### Computed mean nearest-neighbour distance and density for crystals that contain silicon

For 9 crystals that contain silicon, the mean nearest-neighbour distance and density were calculated with PET-OMat-S in UPET. The results are given in the following table. Unlike the other columns, the mean atomic mass derives from the chemical formula alone.

```
crystal	structure	mean nearest-neighbour distance (Å)	density (g/cm³)	mean atomic mass (u)
Si5CN8	I-4	1.653	3.46	18.89
Ti2SiCN2	P3m1	2.035	4.89	27.31
TaSi7C8	R3m	1.912	4.49	29.60
Si4GeSnC2	Pm	2.060	4.02	40.96
ZnCu2SiS4	I-4	2.226	3.95	43.60
SiSn3S8	C2	2.300	3.16	53.39
Si5Ge11	P3m1	2.441	4.31	58.71
Hf4Si3Ge	P2/m	2.704	9.98	108.86
HfTaSiGe	Pmn2_1	2.634	10.81	115.04
```

As a rule, though not without exceptions, the crystals with the higher mean atomic mass are also those with the larger mean nearest-neighbour distance. One exception is TaSi7C8, compared with Ti2SiCN2. Although the mean atomic mass of TaSi7C8 is higher (29.60 u against 27.31 u), its mean nearest-neighbour distance (1.912 Å) is smaller than that of Ti2SiCN2 (2.035 Å).